# Computed effective hole mass and band gap of crystals that contain sulfur

We consider 19 crystals that contain sulfur. Their effective hole mass and band gap were computed in CP2K at the LDA level and are listed below. The geometries were not relaxed with the same method. They had been relaxed with PBE in advance. Unlike the other columns, the mean atomic mass requires no calculation. The formula determines it.

```
crystal	structure	hole mass (mₑ)	mean atomic mass (u)	band gap (eV)
Ge2Sn2Te3S	Cm	0.12	100	0.463
Cd2SeS	P3m1	0.18	84	0.343
Zn2Cd4Se3S3	P3m1	0.19	76	0.317
Zn6Te5S	Cm	0.20	89	0.622
Zn4TeSeS2	Cm	0.23	67	0.714
Ge5Te3SeS	Cm	0.25	86	0.585
MgPbSeS	R3m	0.25	86	0.717
MgZn4Se4S	R3m	0.26	63	1.087
ZnS	R3m	0.35	49	1.755
Mg8TeSe3S4	P3m1	0.43	43	0.909
Na2AgBi3S6	C2/m	0.45	81	0.617
ZnPb2Te2S	P3m1	0.46	128	0.733
In2SeS	Pmn2_1	0.57	85	1.057
MgMnS2	C2/m	0.59	36	0.946
Na2Bi2TeS3	Cm	0.66	86	0.903
Mg2SnS4	Pnma	0.91	42	1.816
MnSO4	Cmcm	1.23	25	1.535
InBiTeS2	Imm2	1.27	103	1.054
K3SbS4	Cmc2_1	1.65	46	1.926
```

A trend is visible. Crystals with a larger effective hole mass mostly show a larger band gap. Compare Na2Bi2TeS3 and ZnS. The effective hole mass of Na2Bi2TeS3 is larger, at 0.66 mₑ against 0.35 mₑ. Yet its band gap is smaller: 0.903 eV against 1.755 eV. Of the crystals listed, 8 contain selenium. Their mean effective hole mass is 0.29 mₑ. The mean for the remainder is 0.72 mₑ. The effective hole mass spans a range from 0.12 mₑ for Ge2Sn2Te3S to 1.65 mₑ for K3SbS4.